**Computed defect formation energy, maximum shift of a host atom and outward shift of the neighbours for a set of platinum vacancies**

The table below lists the defect formation energy, maximum shift of a host atom and outward shift of the neighbours of 7 platinum vacancies, all calculated with PET-OMat-S+D3(BJ) in UPET.

```
crystal    crystal structure                        defect  defect formation energy (eV)  max. shift of a host atom (Å)  mean outward shift of neighbours (Å)
PtSn2S6                P-3m1  Pt vacancy, cell of 35 atoms                           3.8                           0.78                                 -0.16
PtP2                    Pa-3  Pt vacancy, cell of 23 atoms                           4.0                           0.07                                 -0.07
PtS2               CdI2 type  Pt vacancy, cell of 26 atoms                           3.0                           0.42                                  0.16
PtSnTe2S2                 Cm  Pt vacancy, cell of 23 atoms                           1.9                           2.08                                 -0.16
TiPtGe          half-Heusler  Pt vacancy, cell of 23 atoms                           3.2                           0.21                                 -0.16
PtSnS4                 P-3m1  Pt vacancy, cell of 23 atoms                           3.8                           0.79                                 -0.16
V6PtSi                  Pm-3  Pt vacancy, cell of 31 atoms                           5.0                           0.05                                 -0.05
```

At 2.08 Å, the maximum shift of a host atom of the Pt vacancy in PtSnTe2S2 is largest among these crystals, and at 0.05 Å, that of the Pt vacancy in V6PtSi is smallest. The maximum shift of a host atom and the defect formation energy broadly move in opposite directions. Where the maximum shift of a host atom is larger, the defect formation energy is usually lower. Comparing the Pt vacancy in PtSnS4 with the Pt vacancy in PtS2 shows a departure from the tendency: the Pt vacancy in PtSnS4 has the larger maximum shift of a host atom (0.79 Å versus 0.42 Å) but the higher defect formation energy (3.8 eV versus 3.0 eV). Separating the table into the 3 crystals that contain tin and the rest gives mean values of the maximum shift of a host atom of 1.22 Å and 0.19 Å respectively. Defect energies are stated for neutral defects, with atoms exchanged with the pure elements.